MACE 0.3.16 was used to calculate the elastic constant C33, elastic constant C44, mean nearest-neighbour distance and elastic constant C11 of 9 crystals of space group P3m1 with MACE-MPA-0, and the results were entered in the table.

| crystal | C33 (GPa) | C44 (GPa) | mean nearest-neighbour distance (Å) | C11 (GPa) |
|---|---|---|---|---|
| Al2GaCo2 | 285.34 | 65 | 2.4253 | 213 |
| GaIn2SbN4 | 209.51 | 2 | 2.1221 | 167 |
| ZrNbN | 283.05 | 38 | 2.2166 | 307 |
| InNiCu | 158.09 | 29 | 2.5562 | 204 |
| Ta3Nb5N8 | 791.17 | 127 | 2.2222 | 665 |
| Nb2WCN2 | 656.74 | 91 | 2.1977 | 549 |
| AlBN2 | 589.29 | 100 | 1.6395 | 402 |
| In2BAsP2 | 145.34 | 16 | 2.3225 | 60 |
| MgHg3S2O2 | 131.39 | 10 | 2.3279 | 67 |

Ta3Nb5N8 showed the highest elastic constant C44 in the table (127 GPa), while the lowest elastic constant C44, 2 GPa, was found for GaIn2SbN4. Crystals with a higher elastic constant C11 tended to have a higher elastic constant C44 as well.

An exception was GaIn2SbN4: its elastic constant C11 of 167 GPa was higher than the 60 GPa of In2BAsP2, yet its elastic constant C44, 2 GPa, was lower than that of In2BAsP2, 16 GPa. Divided into the 3 crystals that contain indium and the remaining ones, the table gave mean values of elastic constant C44 of 16 GPa and 72 GPa. Calculations of this kind did not show whether all of these crystals can be made, and some of them exist only on paper.